The following 8 crystals of space group R-3m were calculated with MACE-MPA-0, using MACE. For each crystal the table shows the elastic constant C33, elastic constant C44 and minimum optical phonon frequency.

```
crystal     C33 (GPa)  C44 (GPa)  min. optical phonon at Γ (cm⁻¹)
YbZnS2         116.48         15                            31.59
Li4GaIn2Sb      59.73         10                            38.24
Zn4CdNiAu2     138.39          8                            38.90
InCd2Ag4Pd     124.55         14                            43.25
Ta6Co7         368.44         66                            52.51
Ni3RuSi8       244.40         40                            59.01
Fe5Ni           93.28         24                            69.05
NbW4           489.78        152                           155.19
```

The minimum optical phonon frequency is highest for NbW4 (155.19 cm⁻¹) and lowest for YbZnS2 (31.59 cm⁻¹). The minimum optical phonon frequency and the elastic constant C44 tend to go together in this table: a higher minimum optical phonon frequency usually comes with a higher elastic constant C44. Compare Zn4CdNiAu2 with YbZnS2. Although Zn4CdNiAu2 has the higher minimum optical phonon frequency (38.90 cm⁻¹ versus 31.59 cm⁻¹), its elastic constant C44 of 8 GPa is lower than the 15 GPa of YbZnS2. Likewise, Fe5Ni has a higher minimum optical phonon frequency than Ta6Co7 (69.05 cm⁻¹ and 52.51 cm⁻¹), but its elastic constant C44 is lower than that of Ta6Co7: 24 GPa for Fe5Ni compared with 66 GPa for Ta6Co7.